## Calculated maximum shift of a host atom and maximum gap near the Fermi level for point defects in crystals that contain tungsten

Below are maximum shift of a host atom and maximum gap near the Fermi level for 11 point defects in crystals that contain tungsten. All numbers come from PBE+D3(BJ) calculations run in VASP.

| crystal | crystal structure | defect | max. shift of a host atom (Å) | max. gap near the Fermi level (eV) |
|---|---|---|---|---|
| WMoTe2S2 | P3m1 | S vacancy (next to 3 W), cell of 23 atoms | 0.08 | 0.37 |
| W2SeS3 | P3m1 | S-on-Se antisite (site 1 of 2), cell of 36 atoms | 0.03 | 0.72 |
| WMo3Se8 | Pmm2 | Se vacancy (site 4 of 4), cell of 23 atoms | 0.08 | 0.48 |
| WMoO4 | P-6m2 | Mo vacancy, cell of 23 atoms | 0.14 | 0.39 |
| WMoSe4 | P-6m2 | Cu interstitial, +3% biaxial strain in the (0001) plane, cell of 25 atoms | 0.20 | 0.33 |
| W3MoS8 | Imm2 | S vacancy (site 2 of 4), cell of 23 atoms | 0.05 | 0.45 |
| W2Mo2TeSe7 | P3m1 | W-on-Mo antisite (site 1 of 2), cell of 36 atoms | 0.00 | 0.62 |
| WMo3S8 | P-6m2 | W-on-Mo antisite (site 2 of 2), cell of 48 atoms | 0.00 | 0.78 |
| WSe2 | P6_3/mmc | Se vacancy, −3% biaxial strain in the (0001) plane, cell of 23 atoms | 0.10 | 0.63 |
| W4TeSe7 | P3m1 | Se vacancy (site 7 of 7), cell of 35 atoms | 0.14 | 0.55 |
| WMoTeSe3 | P3m1 | Mo-on-W antisite, cell of 24 atoms | 0.01 | 0.64 |

In general, the maximum shift of a host atom falls as the maximum gap near the Fermi level rises, with a few departures. Not every pair fits. The Se vacancy in WSe2 has 0.63 eV for the maximum gap near the Fermi level and the S vacancy in W3MoS8 has 0.45 eV, but the maximum shift of a host atom of the Se vacancy in WSe2 (0.10 Å) is larger than that of the S vacancy in W3MoS8 (0.05 Å). The Se vacancy in W4TeSe7 is a further exception: its maximum gap near the Fermi level of 0.55 eV is larger than the 0.37 eV of the S vacancy in WMoTe2S2, yet its maximum shift of a host atom, 0.14 Å, is larger than that of the S vacancy in WMoTe2S2 (0.08 Å). Compare the W-on-Mo antisite in W2Mo2TeSe7 and the Se vacancy in WSe2. Their maximum gaps near the Fermi level almost match (0.62 eV, 0.63 eV), while their maximum shifts of a host atom differ clearly (0.00 Å, 0.10 Å).